The table below has 12 crystals that contain molybdenum in it. The columns are basal-plane phonon-limited resistivity at 300 K, electron–phonon coupling constant and elastic constant C13. None of it is measured. It all comes from PBEsol runs in the unnamed plane-wave code.

```
crystal,structure,basal-plane phonon-limited resistivity at 300 K (μΩ cm),electron–phonon coupling λ,C13 (GPa)
NbMoSi,P-62m,92.3,0.321,162
Ta2MoN3,P-6,38.3,0.682,199
NbCo6Mo,P-6m2,16.7,0.214,163
TaPt6Mo,P-6m2,21.7,0.312,198
TiCo6Mo,P-6m2,14.7,0.217,149
TiNbMoC2,R3m,20.5,0.339,152
TaW2Mo3,P4/mmm,4.5,0.243,170
TaMoAsC,P3m1,65.5,0.437,173
TaMo7,P4/mmm,6.9,0.308,170
W3Mo2C5,P-6m2,8.9,0.158,182
TiRuMo2N4,P3m1,27.4,0.556,184
TiTaMo,P3m1,31.6,0.660,147
```

The electron–phonon coupling constant doesn't tell you much about the elastic constant C13 here. They aren't related in any clear way. For the elastic constant C13, the two ends are Ta2MoN3 at 199 GPa and TiTaMo at 147 GPa. Mean elastic constant C13: 158 GPa for the 4 crystals that contain titanium, 177 GPa for the others.